The table lists 9 crystals of space group R3m together with their mean nearest-neighbour distance and density, as calculated with SevenNet-0 in SevenNet 0.13.0.

\begin{tabular}{lrr}
\hline
crystal & mean nearest-neighbour distance (Å) & density (g/cm³) \\
\hline
ZrTaSiC & 2.3573 & 8.573 \\
FeAuSe2 & 2.3950 & 7.253 \\
ScInCdO4 & 2.1361 & 5.612 \\
LiCd5O3F5 & 2.1793 & 5.387 \\
Zr2SiN4 & 1.8913 & 5.221 \\
Cd2SeS & 2.6027 & 4.963 \\
Mg5Zn3O8 & 2.1390 & 4.670 \\
Ga3InP4 & 2.4010 & 4.192 \\
Si7GeC8 & 1.8987 & 3.541 \\
\hline
\end{tabular}

None of the other crystals reaches the density of ZrTaSiC, which is 8.573 g/cm³, and none goes below that of Si7GeC8, which is 3.541 g/cm³. Put side by side, the density and mean nearest-neighbour distance values show no clear pattern.